The table lists the formation energy, mean nearest-neighbour distance, band gap and effective hole mass of 7 crystals of space group C2/m that contain sulfur. All values were calculated with PBE in GPAW.

| crystal | formation energy (eV/atom) | mean nearest-neighbour distance (Å) | band gap (eV) | hole mass (mₑ) |
|---|---|---|---|---|
| TlBiSeS | -0.4279 | 2.98 | 0.37 | 0.2 |
| InCdS2Br | -0.6623 | 2.65 | 1.41 | 2.3 |
| TiZnTl2S4 | -0.7404 | 2.59 | 0.44 | 0.6 |
| CsLiAu2S2 | -0.7650 | 2.57 | 2.09 | 1.1 |
| CsLi2AuS2 | -0.9385 | 2.53 | 2.59 | 1.6 |
| Na2LaLuS4 | -1.8331 | 2.79 | 2.41 | 0.7 |
| HfTi3S2O6 | -2.4524 | 2.04 | 0.30 | 0.4 |

Crystals with a larger effective hole mass tend to have a larger band gap as well. InCdS2Br and Na2LaLuS4 go against this. Although InCdS2Br has the larger effective hole mass of the two (2.3 mₑ and 0.7 mₑ), its band gap of 1.41 eV is smaller than the 2.41 eV of Na2LaLuS4.